**Aluminium-doped crystals: calculated density of states near the Fermi level and change in volume per atom**

The table lists the density of states near the Fermi level and change in volume per atom of 8 aluminium-doped crystals. All values were calculated with LDA in the unnamed plane-wave code.

\begin{tabular}{lrrrr}
\hline
crystal & crystal structure & defect & DOS within 0.4 eV of the Fermi level (states/eV per atom) & change in volume (\%) \\
\hline
PtSn2 & fluorite & Al-doped, cell of 24 atoms & 0.3 & -1.868 \\
MnPt3 & Cu3Au type & Al-doped, cell of 32 atoms & 0.8 & 0.018 \\
Y2Ga8Co & Cmmm & Al-doped, cell of 33 atoms & 0.3 & 0.042 \\
VZn3 & Cu3Au type & Al-doped, cell of 32 atoms & 0.5 & 0.250 \\
SiSn & Cm & Al-doped, cell of 32 atoms & 0.1 & 0.294 \\
Zr5Si2C3 & R-3m & Al-doped, cell of 30 atoms & 0.3 & 0.881 \\
FeCoNi2B4 & Pm & Al-doped, cell of 32 atoms & 0.4 & 1.667 \\
Co2B & I4/mcm & Al-doped, cell of 24 atoms & 1.1 & 4.498 \\
\hline
\end{tabular}

Of the crystals listed, Al-doped Co2B has the largest change in volume per atom, at 4.498 %. The smallest change in volume per atom belongs to Al-doped PtSn2, at -1.868 %. The density of states near the Fermi level and the change in volume per atom do not appear to be related in any clear way in these data. The 3 crystals that contain cobalt have a mean change in volume per atom of 2.069 %. The remaining crystals average -0.085 %.